Here we turn to 11 crystals that contain gallium. Their density, volume per atom, minimum optical phonon frequency and formation energy, as calculated with PET-MAD-S 1.6 in UPET 0.3.1, are listed in the table that follows.

```
crystal	density (g/cm³)	volume per atom (Å³)	min. optical phonon at Γ (cm⁻¹)	formation energy (eV/atom)
YGaIn4N6 (Cm)	6.38	15.2	97	-0.449
Ga2CuAuS4 (I-4)	5.52	19.9	-29	-0.592
YScGaN3 (P3m1)	5.80	11.7	90	-1.397
TiGa3 (I4/mmm)	6.91	15.4	88	-0.393
Ga2AsCl (Pmn2_1)	3.89	26.7	46	-0.409
YAlGa2N4 (I-4m2)	6.02	10.7	-258	-0.753
Na6AlGaF12 (R-3m)	3.04	12.6	-136	-3.158
AlGaIn4Sb6 (Cm)	5.40	33.0	38	-0.229
Ga4Sb3As2N3 (Cm)	5.78	20.0	-42	0.085
GaIn2Sb3 (Imm2)	5.60	32.9	48	-0.227
ZnGaHgAs2 (P2/m)	7.64	21.1	-35	0.117
```

We can see a general tendency here: where the formation energy is higher, the volume per atom is mostly larger as well. The tendency does not hold for ZnGaHgAs2 and AlGaIn4Sb6. With a higher formation energy (0.117 eV/atom against -0.229 eV/atom), ZnGaHgAs2 still has a smaller volume per atom (21.1 Å³ against 33.0 Å³). The crystals YAlGa2N4 and Na6AlGaF12 also go against the tendency. With -0.753 eV/atom against -3.158 eV/atom, YAlGa2N4 has the higher formation energy of the two, but its volume per atom (10.7 Å³) is smaller than the 12.6 Å³ of Na6AlGaF12. In the table, ZnGaHgAs2 has the highest formation energy and Na6AlGaF12 the lowest, with values of 0.117 eV/atom and -3.158 eV/atom respectively. In the table of phonon frequencies, a negative entry should be read as an imaginary frequency, and an imaginary frequency tells us that the structure is not stable in this form.